## Results for crystals of space group Pmm2: mean nearest-neighbour distance and formation energy

In this round I calculated mean nearest-neighbour distance and formation energy for 11 crystals of space group Pmm2 using UPET with PET-OMAD-S, and I list the values here. The mean atomic mass in the table is not a calculated result. It follows directly from the formula of each crystal.

```
crystal     mean nearest-neighbour distance (Å)  formation energy (eV/atom)  mean atomic mass (u)
AgPtMo2                                   2.700                       0.111                   124
HfTi                                      2.791                       0.013                   113
Si7Ge5                                    2.380                       0.010                    47
TaNb3Sb4                                  2.771                      -0.185                   118
GaIn3As2P2                                2.491                      -0.223                    78
TaWMo2As4                                 2.548                      -0.262                   107
Lu2Zn3In3                                 2.892                      -0.291                   111
TiTa2MoSi4                                2.599                      -0.401                    77
Al4SbP2N                                  2.182                      -0.499                    38
Ti3NbSi8                                  2.493                      -0.641                    38
Sr2VInS6                                  2.447                      -1.184                    53
```

The mean nearest-neighbour distance ranges from 2.182 Å for Al4SbP2N to 2.892 Å for Lu2Zn3In3. As far as I can see, the mean nearest-neighbour distance tends to follow the mean atomic mass: where the mean atomic mass is higher, the mean nearest-neighbour distance is usually larger too. I note an exception in AgPtMo2 compared with Lu2Zn3In3: its mean atomic mass is higher (124 u versus 111 u), while its mean nearest-neighbour distance is smaller (2.700 Å versus 2.892 Å).